## Band gaps of crystals of space group R-3m that contain nitrogen

What follows are the calculated band gaps of 13 crystals of space group R-3m that contain nitrogen. The method was PBEsol, and the program was the unnamed code. The mean atomic mass is not a computed result. It follows directly from each formula.

| crystal | band gap (eV) | mean atomic mass (u) |
|---|---|---|
| Ta2N | 0.0 | 125.3 |
| TaN | 0.0 | 97.5 |
| Nb2BiN | 0.0 | 102.2 |
| SrHfN2 | 0.2 | 73.5 |
| SrZrN2 | 0.2 | 51.7 |
| MgIn2N2 | 0.2 | 56.4 |
| TaCuN2 | 0.4 | 68.1 |
| GeCN2 | 0.8 | 28.2 |
| Hf3N4 | 1.0 | 84.5 |
| Zr3N4 | 1.0 | 47.1 |
| Sr2NH | 1.8 | 47.6 |
| Mg2NCl | 2.4 | 24.5 |
| AlN | 4.0 | 20.5 |

There is a clear tendency here. The mean atomic mass is usually lower when the band gap is larger. The tendency does not hold for Hf3N4 and SrZrN2. Of the two, Hf3N4 has the larger band gap, at 1.0 eV compared with 0.2 eV. But its mean atomic mass of 84.5 u is higher than the 51.7 u of SrZrN2. Sr2NH and GeCN2 also go against the trend. Sr2NH has the larger band gap, at 1.8 eV against 0.8 eV. Yet its mean atomic mass of 47.6 u is higher than the 28.2 u of GeCN2.